Density and volume per atom of crystals of four elements

Listed here are 17 crystals of four elements together with their density and volume per atom, which were obtained from PET-OMAD-S calculations in UPET 0.3.1. As for the mean atomic mass, it is fixed by the formula and does not depend on the calculations.

| crystal | structure | density (g/cm³) | mean atomic mass (u) | volume per atom (Å³) |
|---|---|---|---|---|
| TaNb3As2P2 | Pmm2 | 8.51 | 84 | 16.37 |
| YSc3Al2N6 | P-3m1 | 4.68 | 30 | 10.70 |
| AgBi2S3Cl | P2_1/m | 6.91 | 94 | 22.56 |
| MgCdW2O6 | R3 | 8.82 | 60 | 11.31 |
| ZnAlInO4 | Imma | 5.80 | 39 | 11.09 |
| Ti2NiPtGe2 | P-4m2 | 8.57 | 82 | 15.98 |
| Li4AlGaRh2 | P-4m2 | 5.29 | 41 | 12.96 |
| Nb3Ag2TeS6 | Amm2 | 5.92 | 68 | 19.04 |
| Ta3Nb2VN6 | P321 | 10.88 | 72 | 10.99 |
| AlAg2Ru2As | P4mm | 8.84 | 87 | 16.28 |
| ZrSiGe2O8 | Cmm2 | 5.52 | 33 | 9.84 |
| Li2TaSbO6 | R3 | 6.55 | 41 | 10.46 |
| Pd2TeSe2S | P2_1 | 6.43 | 88 | 22.82 |
| KLiBi2O6 | R32 | 6.85 | 56 | 13.57 |
| Sc3Ta3Ga2N2 | Amm2 | 9.32 | 85 | 15.06 |
| HfTaMoC3 | Imm2 | 12.30 | 82 | 11.06 |
| NaCNO | R3m | 1.89 | 16 | 14.30 |

Among these crystals, Pd2TeSe2S has the largest volume per atom, 22.82 Å³, and ZrSiGe2O8 the smallest volume per atom, 9.84 Å³. Crystals with a higher mean atomic mass tend to have a larger volume per atom as well. One deviation concerns Ta3Nb2VN6 and NaCNO, where the mean atomic mass is higher for Ta3Nb2VN6 (72 u, compared with 16 u for NaCNO) but the volume per atom of Ta3Nb2VN6 (10.99 Å³) is smaller than that of NaCNO (14.30 Å³). Averaged over the 3 entries that contain sulfur, the volume per atom is 21.47 Å³, whereas the remaining crystals average 12.86 Å³.